The table lists mean nearest-neighbour distance and Fermi velocity for 15 crystals that contain titanium, calculated with AM05 in SIESTA. Unlike the other columns, the mean atomic mass is taken from the formula.

| crystal | mean nearest-neighbour distance (Å) | mean atomic mass (u) | mean Fermi velocity (×10⁵ m/s) |
|---|---|---|---|
| LiTiO2 (R-3m) | 2.0611 | 21.7 | 3.824 |
| TiNbC (P3m1) | 2.1364 | 50.9 | 2.641 |
| TiInCN (P4/mmm) | 2.2176 | 47.2 | 5.273 |
| Ti2CuRu (P4mm) | 2.5634 | 65.1 | 2.734 |
| TiSi (Cmmm) | 2.6232 | 38.0 | 4.375 |
| TiRh (R-3m) | 2.6252 | 75.4 | 4.195 |
| Ti2NiMo (Heusler) | 2.6315 | 62.6 | 3.490 |
| TiRuSb (half-Heusler) | 2.6477 | 90.2 | 2.287 |
| Ti2AlCu (P4mm) | 2.6483 | 46.6 | 2.565 |
| TiW (P4/mmm) | 2.6485 | 115.9 | 3.674 |
| Ti2RuMo (Heusler) | 2.6722 | 73.2 | 4.851 |
| TiAl3 (I4/mmm) | 2.6985 | 32.2 | 4.719 |
| TiTaRuW (F-43m) | 2.7072 | 128.4 | 4.753 |
| TiAg (P4/nmm) | 2.7536 | 77.9 | 4.217 |
| TiTa2Al (P4/mmm) | 2.7944 | 109.2 | 2.917 |

The highest Fermi velocity belongs to TiInCN, at 5.273 ×10⁵ m/s. The lowest Fermi velocity belongs to TiRuSb, at 2.287 ×10⁵ m/s. Here the Fermi velocity says little about the mean nearest-neighbour distance.